The following table reports calculated values of the change in volume per atom and density of states near the Fermi level for 6 point defects in crystals that contain selenium, obtained at the r2SCAN+D3(BJ) level in VASP.

```
crystal,crystal structure,defect,change in volume (%),DOS within 0.4 eV of the Fermi level (states/eV per atom)
TiMoSe4,P-6m2,"Ta-doped, cell of 24 atoms",1.02,0.383
ZrHf3Te4Se4,P3m1,"P-doped, cell of 36 atoms",-0.91,0.167
Pt2SnSe6,P-3m1,4.17% Sb,-1.27,0.190
Mo4Te5Se3,Pm,10% P,-2.19,0.311
HfTiSe4,P-3m1,25% Cl,-4.57,0.432
PtSe2,CdI2 type,"Si-doped, cell of 27 atoms",-4.82,0.181
```

At one end of the range of changes in volume per atom stands Ta-doped TiMoSe4 with 1.02 %, at the other Si-doped PtSe2 with -4.82 %. Across the table, the change in volume per atom and the density of states near the Fermi level appear largely unrelated.